**Computed values for crystals that contain aluminium: density and volume per atom**

This table lists the density and volume per atom of 9 crystals that contain aluminium. All values were calculated with PBE in VASP.

```
crystal      structure  density (g/cm³)  volume per atom (Å³)
AlGaInSb3       Pmn2_1            4.956                32.210
AlCo2Cu          P-6m2            7.272                11.896
HfTiAlCuO6          R3            6.494                10.557
AlAuTe2           R-3m            8.093                24.579
AlIn3Bi2Sb2       Fmm2            7.230                29.654
Al2AgPtRu2        P4mm           10.454                14.800
AlIn3Sb3N          R3m            5.493                28.369
Al2CuRu           P4mm            6.720                13.503
Al2GaInO6        P-3m1            5.260                10.560
```

Now compare density and volume per atom. In this table there is no clear relation between them. A crystal's density is its mean atomic mass divided by its volume per atom. In u and Å³, the conversion factor to g/cm³ is 1.6605.